Calculated values of volume per atom, band gap and density: crystals of four elements

This entry collects volume per atom, band gap and density for 11 crystals of four elements. The values come from BLYP calculations carried out in Quantum ESPRESSO. The mean atomic mass column is derived from the formula, not from the calculations.

| crystal | mean atomic mass (u) | volume per atom (Å³) | band gap (eV) | density (g/cm³) |
|---|---|---|---|---|
| NaScTeS (R3m) | 56.90 | 25.814 | 0.8 | 3.7 |
| ZnCd3SeS3 (P3m1) | 72.22 | 26.964 | 0.8 | 4.4 |
| LaNbSi2O8 (I-4m2) | 34.66 | 12.510 | 2.2 | 4.6 |
| Mg2HfTiO6 (Fm-3m) | 37.10 | 12.695 | 1.2 | 4.9 |
| ScGaCu2O4 (P-3m1) | 38.22 | 12.674 | 0.8 | 5.0 |
| Cd3HgSeS3 (P3m1) | 89.12 | 28.970 | 0.0 | 5.1 |
| LaNbGe2O8 (I-4m2) | 42.09 | 13.504 | 2.4 | 5.2 |
| AlGaCu2O4 (P-3m1) | 35.97 | 11.196 | 1.2 | 5.3 |
| GaInCu2O4 (P-3m1) | 46.95 | 13.257 | 0.3 | 5.9 |
| BaSrHf2O6 (I-42m) | 67.79 | 14.889 | 3.9 | 7.6 |
| HfTi2CN2 (P-3m1) | 52.37 | 11.015 | 0.0 | 7.9 |

There is a broad tendency for the mean atomic mass and the volume per atom to rise together, with some exceptions. Compare HfTi2CN2 and Mg2HfTiO6: the mean atomic mass is higher for HfTi2CN2 (52.37 u as opposed to 37.10 u), yet the volume per atom of HfTi2CN2 is smaller, at 11.015 Å³ against 12.695 Å³. The 3 crystals that contain sulfur have a mean volume per atom of 27.249 Å³. For the remainder the mean is 12.717 Å³. The volume per atom is largest for Cd3HgSeS3, at 28.970 Å³, and smallest for HfTi2CN2, at 11.015 Å³.